## On the volume per atom and density of crystals that contain calcium

The table that follows gives calculated values of volume per atom and density for 11 crystals that contain calcium. All calculations were run in SIESTA 5.4.2 with revPBE. revPBE usually gives volumes slightly larger than measured, and so densities slightly too low. These results do not settle whether every crystal in the list can be made, and some of them have been described only on paper.

```
crystal     structure  volume per atom (Å³)  density (g/cm³)
SrCaTi2O6        Cmcm                 12.04              4.4
BaCaTi2O6      P4/mmm                 12.60              4.9
BaCaNb2O6      P4/mmm                 13.76              5.5
CaF2         fluorite                 14.57              3.0
CaCrO4       I4_1/amd                 14.72              2.9
CaLa2SnO6         R-3                 15.50              5.7
Ca2NbBiO6      P4/mmm                 15.58              5.1
CaMg4Zr         P-6m2                 25.63              2.5
CaMg4Sc         P-6m2                 26.35              1.9
CaMg2        P6_3/mmc                 29.00              1.7
CaBi3      Cu3Au type                 32.77              8.4
```

Of the crystals listed, CaBi3 has the largest volume per atom, at 32.77 Å³, and SrCaTi2O6 the smallest, at 12.04 Å³. Ordering the crystals by volume per atom does not bring any clear order into their values of density. Density is the mean atomic mass divided by the volume per atom. With the mass in u and the volume in Å³, multiplying by 1.6605 gives g/cm³. Of the crystals listed, 6 contain oxygen. Their mean volume per atom is 14.03 Å³, against 25.66 Å³ for the remainder.